# Results for crystals of three elements: formation energy and volume per atom

Calculations with r2SCAN in the unnamed code give the formation energy and volume per atom for each of the 13 crystals of three elements in the table.

| crystal | formation energy (eV/atom) | volume per atom (Å³) |
|---|---|---|
| CuAuSn2 (P312) | −0.05 | 20.815 |
| NbRuO4 (P2_1/c) | −2.08 | 10.921 |
| Ni3PdSi4 (Pmc2_1) | −0.46 | 12.646 |
| Al2GaN3 (P3m1) | −1.30 | 10.732 |
| Ge3Sn3As8 (R3) | 0.13 | 25.410 |
| HfWO4 (P-42_1m) | −2.75 | 11.892 |
| LaYAl6 (P-6m2) | −0.47 | 21.029 |
| ThFePb (P-62m) | −0.02 | 23.393 |
| In4SbAs3 (Cm) | −0.33 | 30.129 |
| ScNb3Al12 (P4mm) | −0.42 | 16.081 |
| Hf4CN2 (I-4m2) | −1.40 | 13.557 |
| Zr4AsN3 (Pm-3m) | −1.27 | 14.327 |
| ZnCd2Pd (Pmm2) | −0.23 | 17.250 |

No crystal in the table has a formation energy above that of Ge3Sn3As8, which is 0.13 eV/atom, and none has one below that of HfWO4, which is −2.75 eV/atom. The formation energy mostly follows the volume per atom: crystals with a larger volume per atom generally show a higher formation energy. Not every pair follows the tendency. HfWO4 has the larger volume per atom (11.892 Å³, compared with 10.732 Å³ for Al2GaN3), yet its formation energy is lower (−2.75 eV/atom, compared with −1.30 eV/atom).